Crystals that contain silicon: calculated net spin moment per atom, Fermi velocity and degree of spin polarisation near the Fermi level

For 6 crystals that contain silicon I computed the net spin moment per atom, Fermi velocity and degree of spin polarisation near the Fermi level with PBE. The calculations were carried out in VASP, and the table summarizes the results. I took the crystal structures from earlier relaxations performed with PBEsol. Unlike the other columns, the mean atomic mass is not a result of the calculations but is fixed by the formula.

| crystal | structure | net moment per atom (μB) | mean Fermi velocity (×10⁵ m/s) | degree of spin polarisation (%) | mean atomic mass (u) |
|---|---|---|---|---|---|
| CrRu2Si | Heusler | 0.501 | 1.23 | 94 | 70.6 |
| HfVSiC | R3m | 0.109 | 2.96 | 0 | 67.4 |
| NbFeCoSi | F-43m | 0.493 | 2.63 | 87 | 58.9 |
| MnCo2Si | Heusler | 1.250 | 5.27 | 99 | 50.2 |
| Fe3Si | Fm-3m | 1.224 | 2.40 | 3 | 48.9 |
| VNiSi | half-Heusler | 0.298 | 1.45 | 80 | 45.9 |

Crystals with a larger net spin moment per atom tend to have a higher degree of spin polarisation near the Fermi level as well, although the trend is not strict. I find a departure from this tendency in Fe3Si and NbFeCoSi. The net spin moment per atom is 1.224 μB for Fe3Si and 0.493 μB for NbFeCoSi, so it is larger for Fe3Si, yet the degree of spin polarisation near the Fermi level of Fe3Si, 3 %, is lower than the 87 % of NbFeCoSi.